## Calculated minimum direct gap and mean nearest-neighbour distance of crystals of two elements

For this exercise, the minimum direct gap and mean nearest-neighbour distance of 21 crystals of two elements were calculated with revTPSS, using VASP, and collected in the table below. The mean atomic mass in the table was not a result of the calculations but followed directly from the formula.

```json
[
  {"crystal": "TlI", "structure": "Cmcm", "minimum direct gap (eV)": 2.11, "mean nearest-neighbour distance (Å)": 3.3682, "mean atomic mass (u)": 166},
  {"crystal": "BaS", "structure": "rock salt", "minimum direct gap (eV)": 2.38, "mean nearest-neighbour distance (Å)": 3.2113, "mean atomic mass (u)": 85},
  {"crystal": "CsF", "structure": "rock salt", "minimum direct gap (eV)": 6.01, "mean nearest-neighbour distance (Å)": 3.0229, "mean atomic mass (u)": 76},
  {"crystal": "AlSb", "structure": "wurtzite", "minimum direct gap (eV)": 1.13, "mean nearest-neighbour distance (Å)": 2.6734, "mean atomic mass (u)": 74},
  {"crystal": "CdS", "structure": "zinc blende", "minimum direct gap (eV)": 1.20, "mean nearest-neighbour distance (Å)": 2.5573, "mean atomic mass (u)": 72},
  {"crystal": "HfO2", "structure": "I4_1/amd", "minimum direct gap (eV)": 4.76, "mean nearest-neighbour distance (Å)": 2.0604, "mean atomic mass (u)": 70},
  {"crystal": "WS3", "structure": "P4/ncc", "minimum direct gap (eV)": 0.97, "mean nearest-neighbour distance (Å)": 2.2159, "mean atomic mass (u)": 70},
  {"crystal": "K2Te", "structure": "antifluorite", "minimum direct gap (eV)": 2.49, "mean nearest-neighbour distance (Å)": 3.5692, "mean atomic mass (u)": 69},
  {"crystal": "SnC", "structure": "P6_3mc", "minimum direct gap (eV)": 0.64, "mean nearest-neighbour distance (Å)": 2.1903, "mean atomic mass (u)": 65},
  {"crystal": "SiGe5", "structure": "I-4m2", "minimum direct gap (eV)": 0.50, "mean nearest-neighbour distance (Å)": 2.4419, "mean atomic mass (u)": 65},
  {"crystal": "TiGe", "structure": "zinc blende", "minimum direct gap (eV)": 0.15, "mean nearest-neighbour distance (Å)": 2.5066, "mean atomic mass (u)": 60},
  {"crystal": "Sn3N4", "structure": "Fd-3m", "minimum direct gap (eV)": 0.41, "mean nearest-neighbour distance (Å)": 2.1307, "mean atomic mass (u)": 59},
  {"crystal": "MgSe", "structure": "NiAs type", "minimum direct gap (eV)": 2.72, "mean nearest-neighbour distance (Å)": 2.7435, "mean atomic mass (u)": 52},
  {"crystal": "SiGe", "structure": "R-3m", "minimum direct gap (eV)": 0.56, "mean nearest-neighbour distance (Å)": 2.3992, "mean atomic mass (u)": 50},
  {"crystal": "GaN", "structure": "rock salt", "minimum direct gap (eV)": 2.57, "mean nearest-neighbour distance (Å)": 2.1181, "mean atomic mass (u)": 42},
  {"crystal": "Si11Ge3", "structure": "R3m", "minimum direct gap (eV)": 1.04, "mean nearest-neighbour distance (Å)": 2.3663, "mean atomic mass (u)": 38},
  {"crystal": "GeO2", "structure": "P4_2/mnm", "minimum direct gap (eV)": 1.87, "mean nearest-neighbour distance (Å)": 1.8838, "mean atomic mass (u)": 35},
  {"crystal": "TiC", "structure": "zinc blende", "minimum direct gap (eV)": 0.41, "mean nearest-neighbour distance (Å)": 2.0438, "mean atomic mass (u)": 30},
  {"crystal": "TiO2", "structure": "I4_1/amd", "minimum direct gap (eV)": 2.46, "mean nearest-neighbour distance (Å)": 1.9524, "mean atomic mass (u)": 27},
  {"crystal": "CaF2", "structure": "fluorite", "minimum direct gap (eV)": 7.79, "mean nearest-neighbour distance (Å)": 2.3701, "mean atomic mass (u)": 26},
  {"crystal": "SiO2", "structure": "P6_3/mmc", "minimum direct gap (eV)": 5.77, "mean nearest-neighbour distance (Å)": 1.6132, "mean atomic mass (u)": 20}
]
```

At one end of the range stood CaF2, with a minimum direct gap of 7.79 eV, the largest minimum direct gap in the table. At the other end stood TiGe, with 0.15 eV. Sorting the crystals by minimum direct gap left their mean nearest-neighbour distance values in no recognisable order.